Calculated effective electron mass, mean nearest-neighbour distance, effective hole mass and band gap for 8 crystals that contain selenium. Method: optB88-vdW. Code: SIESTA.

```
crystal           electron mass (mₑ)  mean nearest-neighbour distance (Å)  hole mass (mₑ)  band gap (eV)
Zn3SeS2 (P3m1)                 0.141                                2.392           0.390           1.38
Zn6Se5S (R3)                   0.102                                2.445           0.290           1.31
Ga3InSeS3 (P3m1)               0.136                                2.471           0.271           0.81
Cd3Se2S (I-4m2)                0.068                                2.629           0.193           0.64
Cd7Se3S4 (R3m)                 0.084                                2.596           0.288           0.62
MnCdSeS (Cm)                   0.097                                2.498           0.306           0.52
GaSe (R3m)                     0.088                                2.498           0.165           0.50
GaBiTeSe2 (Cm)                 0.321                                2.618           0.295           0.37
```

Most crystals here follow one pattern. The larger the mean nearest-neighbour distance, the smaller the band gap. A few break it. Cd3Se2S and GaSe go against this. Mean nearest-neighbour distance: 2.629 Å for Cd3Se2S, 2.498 Å for GaSe. Band gap: 0.64 eV for Cd3Se2S, 0.50 eV for GaSe. So Cd3Se2S has the larger mean nearest-neighbour distance but the larger band gap. Largest value of mean nearest-neighbour distance is for Cd3Se2S (2.629 Å). Smallest is for Zn3SeS2 (2.392 Å).